## Crystals of four elements, calculated effective electron masses

For 8 crystals of four elements, the effective electron masses given below were calculated with PW91, using Quantum ESPRESSO. These calculations used structures relaxed in advance with PBEsol. The mean atomic mass is determined by the formula and requires no calculation.

```
crystal     structure  mean atomic mass (u)  electron mass (mₑ)
Ti2Pt2SiGe        R3m                  97.8                0.54
HfSi4GeN8         I-4                  34.0                0.51
Na4MgCdCl8       P2/m                  36.6                0.49
AlInTl2Se4      I-42m                 108.3                0.34
Mg3CdI2N2        Cmm2                  58.4                0.27
Y3Sc2GaN6        P3m1                  42.5                0.26
Si2GeSn3N8         Pm                  42.6                0.25
Al2GaSbAs2      I-4m2                  65.9                0.07
```

Ti2Pt2SiGe has the largest effective electron mass in the table, 0.54 mₑ. The smallest value, 0.07 mₑ, belongs to Al2GaSbAs2. The values show no systematic dependence of the effective electron mass on the mean atomic mass. The 3 crystals that contain germanium have a mean effective electron mass of 0.43 mₑ, the others a mean of 0.29 mₑ.